### Calculated band gaps of crystals that contain iodine

I calculated the band gaps of 7 crystals that contain iodine with LDA, using Elk, and the values are collected below. The crystal structures had been relaxed with r2SCAN+D3(BJ) before these calculations. The mean atomic mass is not a calculated result but follows from the formula.

| crystal | band gap (eV) | mean atomic mass (u) |
|---|---|---|
| SnI4 (P-43m) | 0.770 | 125.26 |
| PI3 (R-3) | 1.859 | 102.92 |
| PI3 (P6_3) | 1.874 | 102.92 |
| NbI2Cl2 (Immm) | 0.842 | 83.52 |
| YI (P-3m1) | 0.000 | 107.90 |
| SbI3 (P6_3) | 1.676 | 125.62 |
| HgI (I4/mmm) | 1.302 | 163.75 |

The band gap ranges from 0.000 eV for YI to 1.874 eV for PI3 (P6_3). There is no clear pattern connecting the band gap with the mean atomic mass in these data. For SnI4 the mean atomic mass is 125.26 u and the band gap 0.770 eV. For SbI3 the mean atomic mass is similar at 125.62 u, but the band gap is clearly different at 1.676 eV.

LDA tends to give band gaps that are smaller than measured ones.